Below are 17 point defects in crystals that contain aluminium with their change in volume per atom and distance to the site's neighbours. All values are calculated: MACE-MPA-0, run in MACE.

| crystal | crystal structure | defect | change in volume (%) | mean distance to neighbours (Å) |
|---|---|---|---|---|
| Al2Ga3Sb5 | R3m | Cd-doped, cell of 30 atoms | 1.3 | 2.8290 |
| Al10CoMo | R-3 | 2.5% Zn | -0.2 | 2.7719 |
| TiAl3Mo3 | R3 | V-doped, cell of 35 atoms | -0.5 | 2.7204 |
| TiAl4Cu | I4/mmm | Zn-doped, cell of 24 atoms | 0.8 | 2.7019 |
| Al4Ga2Sb3As2P | Pm | Sn-doped, cell of 24 atoms | 1.8 | 2.7004 |
| AlInSbAs | R3m | S-doped, cell of 28 atoms | -0.2 | 2.6332 |
| AlGa2As3 | Cm | Sn-doped, cell of 24 atoms | 1.2 | 2.6332 |
| Al2Ni3 | P4/mmm | Co-doped, cell of 40 atoms | 0.0 | 2.6177 |
| BaAlSi | P-6m2 | 25% Ga | 2.0 | 2.5161 |
| Al5As4P | R3m | Zn-doped, cell of 30 atoms | 0.8 | 2.4746 |
| YAlO3 | R32 | Ca-doped, cell of 40 atoms | 0.3 | 2.3987 |
| Al4SbP3 | P-43m | Si-doped, cell of 32 atoms | -1.2 | 2.3826 |
| ScAl2GaN4 | P-42m | Pb-doped, cell of 32 atoms | 3.3 | 2.2502 |
| Sc3Al2N5 | R-3m | 16.7% Mg | 1.6 | 2.2233 |
| AlGaPN | P3m1 | 25% O, +0.8% biaxial strain in the (0001) plane | 0.4 | 2.1143 |
| Al2GaIn2N5 | R3m | C-doped, cell of 30 atoms | 0.3 | 2.0454 |
| Li3AlH6 | R-3 | Ge-doped, cell of 40 atoms | 1.6 | 1.7716 |

In this table the distance to the site's neighbours does not follow the change in volume per atom in any clear way. The 4 crystals that contain nitrogen have a mean distance to the site's neighbours of 2.1583 Å. The others average 2.5501 Å.